The table below lists the density and volume per atom of 10 crystals of space group Fm-3m that contain oxygen, all calculated with PET-MAD-S 1.6+D3(BJ) in UPET.

| crystal | density (g/cm³) | volume per atom (Å³) |
|---|---|---|
| Ba2TaBiO6 | 8.02 | 15.7 |
| Ba2SnPbO6 | 7.78 | 14.9 |
| Ba2HfTiO6 | 7.35 | 13.5 |
| SrTi2PbO6 | 6.78 | 11.9 |
| Ba2ZrTiO6 | 6.22 | 13.6 |
| Ba2CaMoO6 | 5.77 | 14.6 |
| Ca2ZrSnO6 | 4.81 | 13.3 |
| SrV2O6 | 4.59 | 11.5 |
| CaV2O6 | 3.92 | 11.2 |
| MgV2O6 | 3.74 | 11.0 |

A larger volume per atom usually goes with a higher density in this table. The trend does not hold for Ba2CaMoO6 and Ba2HfTiO6. Although the volume per atom of Ba2CaMoO6 is larger (14.6 Å³ compared with 13.5 Å³), its density of 5.77 g/cm³ is lower than the 7.35 g/cm³ of Ba2HfTiO6. To obtain the density in g/cm³, the mean atomic mass in u is divided by the volume per atom in Å³ and the result is multiplied by 1.6605. The 3 crystals that contain vanadium have a mean volume per atom of 11.2 Å³, compared with 13.9 Å³ for the others. Among the crystals listed, Ba2TaBiO6 has the largest volume per atom, at 15.7 Å³, while MgV2O6 has the smallest, at 11.0 Å³. A consistent increase of the volume per atom is seen down the group: MgV2O6 11.0 Å³, CaV2O6 11.2 Å³, SrV2O6 11.5 Å³.